**A table of density and mean nearest-neighbour distance for crystals of three elements**

We used SIESTA with LDA to calculate the density and mean nearest-neighbour distance of 11 crystals of three elements. The table shows what came out. Unlike the other columns, the mean atomic mass is taken from the formula and not from the calculations.

```
crystal            density (g/cm³)  mean nearest-neighbour distance (Å)  mean atomic mass (u)
YNbO4 (C2/m)                  4.59                                 1.96                  41.0
Li2SiO3 (Cmc2_1)              2.64                                 1.71                  15.0
InNi3Sn2 (P6/mmm)             9.01                                 2.57                  88.1
ZrHfS4 (P-3m1)                5.31                                 2.52                  66.3
CdSn5O6 (Pmm2)                6.69                                 2.19                  66.8
Mg3BN3 (P4/mmm)               2.84                                 1.75                  18.0
Mg6SeS5 (P-62m)               3.01                                 2.57                  32.1
TaMo3Te8 (P-6m2)              8.34                                 2.73                 124.1
PbZrO3 (Amm2)                 8.13                                 2.10                  69.3
Pd4SiGe (P4/mmm)              9.50                                 2.44                  87.7
WTeSe (Pm)                    9.69                                 2.60                 130.1
```

In general, the density and the mean atomic mass go up together, although not in every case. One case that goes against this is Pd4SiGe compared with TaMo3Te8. With a density of 9.50 g/cm³ against 8.34 g/cm³, Pd4SiGe has the higher density, but its mean atomic mass of 87.7 u is lower than the 124.1 u of TaMo3Te8. TaMo3Te8 is less dense than Pd4SiGe because its volume per atom of 24.7 Å³ is larger than the 15.3 Å³ of Pd4SiGe. The bigger volume more than cancels out the heavier atoms.